## Calculated formation energy and mean nearest-neighbour distance of crystals of three elements

Using MACE-MPA-0 calculations run in MACE 0.3.16, the formation energy and mean nearest-neighbour distance were determined for 13 crystals of three elements. The results are shown below. Of the quantities in the table, the mean atomic mass is the one that follows from the formula rather than from a calculation.

```
crystal,formation energy (eV/atom),mean nearest-neighbour distance (Å),mean atomic mass (u)
AgTe2Se (I4/mmm),-0.047,2.94,110.5
Ti3CO8 (R3m),-2.548,1.63,23.6
TaV2N3 (Cm),-0.965,2.06,54.1
Ni6SbTe2 (I4mm),-0.176,2.55,81.0
KLiO (P6_3/mmc),-1.441,2.28,20.7
InMo4Se8 (F-43m),-0.559,2.52,87.0
Fe3MoGe4 (R3),-0.068,2.38,69.3
Cu3Ag3Sn2 (Pm),0.053,2.77,94.0
ZrHf3O8 (P-4m2),-3.636,2.07,62.9
CoW6Mo (P-6m2),0.404,2.71,157.2
Ta2CrC3 (Immm),-0.377,2.15,75.0
TiNiSi4 (Amm2),-0.258,2.46,36.5
Rb3Au3Sb2 (R-3m),-0.473,3.08,136.4
```

In these crystals, a higher mean atomic mass generally goes along with a larger mean nearest-neighbour distance. Comparing TaV2N3 with KLiO shows a departure from the tendency: TaV2N3 has the higher mean atomic mass (54.1 u versus 20.7 u) but the smaller mean nearest-neighbour distance (2.06 Å versus 2.28 Å). The two ends of the range in mean nearest-neighbour distance are marked by Rb3Au3Sb2, with 3.08 Å, and by Ti3CO8, with 1.63 Å.